Calculated maximum gap near the Fermi level, distance to the site's neighbours and change in volume per atom across point defects in crystals that contain carbon

For 10 point defects in crystals that contain carbon, the maximum gap near the Fermi level, distance to the site's neighbours and change in volume per atom listed here were calculated with PBE, using VASP 6.6.1.

| crystal | crystal structure | defect | max. gap near the Fermi level (eV) | mean distance to neighbours (Å) | change in volume (%) |
|---|---|---|---|---|---|
| SiC | P6_3mc | 16.7% Sb | 0.554 | 2.3896 | 18.241 |
| SnC | P6_3mc | 6.25% B | 0.494 | 2.2246 | 0.864 |
| HfC | P6_3mc | N-doped, cell of 32 atoms | 0.767 | 2.1633 | -0.914 |
| Si3SnC4 | P-43m | B-doped, cell of 32 atoms | 1.103 | 2.0396 | 1.230 |
| ZrSi5C6 | R3 | 4.17% N | 1.048 | 2.0382 | -0.339 |
| Si5SnC6 | R3 | B-doped, cell of 24 atoms | 2.106 | 2.0273 | 1.862 |
| HfSiC2 | P6_3mc | 6.25% N | 0.932 | 2.0151 | -0.763 |
| TiSiC2 | P3m1 | N-doped, cell of 36 atoms | 0.625 | 1.9826 | -0.450 |
| C | diamond | N-doped, cell of 54 atoms | 3.138 | 1.6045 | 0.365 |
| LiC | Immm | N-doped, −1.5% biaxial strain in the (100) plane, cell of 32 atoms | 2.968 | 1.2150 | -1.173 |

A larger distance to the site's neighbours is, for the most part, accompanied by a smaller maximum gap near the Fermi level. Against this tendency, B-doped Si3SnC4 has a larger distance to the site's neighbours than N-doped TiSiC2 (2.0396 Å against 1.9826 Å) but a larger maximum gap near the Fermi level (1.103 eV against 0.625 eV). ZrSi5C6 with 4.17% N and B-doped Si5SnC6 have nearly the same distance to the site's neighbours (2.0382 Å and 2.0273 Å) but clearly different maximum gaps near the Fermi level (1.048 eV and 2.106 eV).